Shown below are 8 crystals of space group Pm with their density, effective hole mass, formation energy and volume per atom. All values were calculated with PBEsol using the unnamed plane-wave code.

```
crystal,density (g/cm³),hole mass (mₑ),formation energy (eV/atom),volume per atom (Å³)
Zn2CdHgSe2S2,5.9,0.1,-0.5393,23.6
Al4Ga4As5P3,4.1,0.2,-0.4039,21.8
WMoSn2O10,5.0,4.4,-1.6596,16.1
TaNbSb2O10,5.8,1.8,-2.0114,13.8
Nb3Al3N8,4.2,1.6,-0.9556,13.2
TaVO5,6.0,2.0,-2.5242,12.3
GdY3Sc4O12,5.5,1.0,-3.6264,12.1
ZrSi7C8,3.6,1.1,-0.1446,11.0
```

There is a tendency for the density to be lower where the formation energy is higher. Zn2CdHgSe2S2 and WMoSn2O10 go against this tendency. The formation energy of Zn2CdHgSe2S2 is higher (−0.5393 eV/atom against −1.6596 eV/atom), while its density is higher: 5.9 g/cm³ against 5.0 g/cm³.